A table of Young's modulus, transverse speed of sound, volume per atom and Poisson's ratio for crystals of three elements

We calculated the Young's modulus, transverse speed of sound, volume per atom and Poisson's ratio of 15 crystals of three elements with PET-OMAD-S, using UPET 0.3.1, and list them in the table.

```
crystal	structure	Young's modulus (GPa)	transverse speed of sound (km/s)	volume per atom (Å³)	Poisson's ratio
MgHg2Te3	I-4m2	22.73	1.1	34.2	0.396
Ca3CdHg2	P-3m1	52.87	1.8	26.0	0.268
Mg3Cu2Ag3	C222	78.49	2.1	15.9	0.340
MgPb3S4	Pm-3m	77.63	2.1	24.1	0.280
ZrIrSb	half-Heusler	159.65	2.3	20.8	0.345
ScInCu2	Heusler	120.59	2.5	15.7	0.301
Ga7Sb3P4	R3	93.54	2.7	23.2	0.257
SrPd2P2	I4/mmm	138.53	2.8	17.2	0.296
MgBeSe4	P2_1/c	102.63	2.9	19.2	0.236
RuOsSi2	P4/mmm	317.82	3.3	12.5	0.301
SrCaO2	P4/mmm	158.48	3.9	15.3	0.231
TiCoSi	Pnma	239.95	4.0	12.6	0.275
Zr5HfN6	C2/m	347.25	4.0	11.7	0.264
LiNiH2	P4/mmm	223.43	4.5	6.1	0.216
HfTi2C3	I4/mmm	399.93	4.5	10.8	0.225
```

At 34.2 Å³, the volume per atom of MgHg2Te3 is the largest in the table. At the other end stands LiNiH2, whose volume per atom of 6.1 Å³ is the smallest. The transverse speed of sound and the volume per atom largely run against each other: a higher transverse speed of sound usually comes with a smaller volume per atom. One exception is Ga7Sb3P4, which has a higher transverse speed of sound than Mg3Cu2Ag3 (2.7 km/s against 2.1 km/s) but a larger volume per atom (23.2 Å³ against 15.9 Å³).